# Computed mean nearest-neighbour distance and surface energy for films with (11-20) faces that contain carbon

For 18 films with (11-20) faces that contain carbon, the table gives the mean nearest-neighbour distance and surface energy, all calculated in the unnamed code at the r2SCAN level.

```
crystal,crystal structure,film,mean nearest-neighbour distance (Å),surface energy (J/m²)
W2SiC(11-20),P-6m2,7.4 Å,2.20,2.7
Ta2AlC(11-20),P6_3/mmc,6.1 Å,2.24,2.9
Si3Ge2SnC2(11-20),P3m1,9.1 Å,2.02,0.9
Si3C(11-20),R3m,6.8 Å,1.97,1.1
CdCN2(11-20),R-3m,8.8 Å,1.49,0.6
SiC(11-20),R-3m,10.8 Å,1.71,2.7
SnC(11-20),P3m1,7.2 Å,1.89,0.9
Ge2Sn3C(11-20),P3m1,8.3 Å,2.40,0.6
Si6GeC(11-20),R3m,9.2 Å,2.17,1.4
NbVC2(11-20),P-6m2,4.4 Å,2.00,2.6
Si5C3(11-20),P3m1,4.8 Å,1.82,1.6
ZrHfC2(11-20),P-6m2,10.0 Å,2.25,3.5
TiV2C2(11-20),R-3m,5.9 Å,1.95,3.4
HfSiC2(11-20),R3m,9.8 Å,1.93,1.5
TiWPC(11-20),R3m,7.8 Å,2.15,2.1
TiNbC(11-20),P3m1,4.6 Å,2.04,2.9
Ti2CS(11-20),P6_3/mmc,6.3 Å,2.15,2.4
In2CO(11-20),P3m1,7.4 Å,2.13,1.0
```

Sorting by surface energy doesn't bring the mean nearest-neighbour distance into any clear order here. On average, the surface energy is 0.8 J/m² for the 3 crystals that contain tin and 2.2 J/m² for the rest.